The table lists the distance to the site's neighbours and change in volume per atom of 8 point defects in crystals that contain silicon. All values come from calculations with PBEsol in GPAW 26.7.0.

```
crystal    crystal structure                                                             defect  mean distance to neighbours (Å)  change in volume (%)
Si3Ge5Sn2                R3m                                         Bi-doped, cell of 30 atoms                           2.7575                   2.9
Si5Ge4C                 Imm2                                                             25% Bi                           2.6727                   7.1
SiGe                    Amm2                  25% Sb, +1.5% biaxial strain in the (10-10) plane                           2.6035                   4.3
Si3Ge2Sn                P3m1  P-doped, +1% biaxial strain in the (0001) plane, cell of 24 atoms                           2.3816                  −1.2
SiS2                   I-42d                                         Au-doped, cell of 24 atoms                           2.3584                   2.0
HfSiC2                  P3m1                                                            16.7% P                           2.3328                   9.0
Si3C                   P-4m2                   16.7% P, +1.2% biaxial strain in the (001) plane                           2.2635                  −2.4
MgSiN2                Pna2_1                                          S-doped, cell of 32 atoms                           2.2413                   4.5
```

The table reveals no clear link between the change in volume per atom and the distance to the site's neighbours. Averaged over the 4 crystals that contain germanium, the distance to the site's neighbours is 2.6038 Å. The remaining crystals average 2.2990 Å.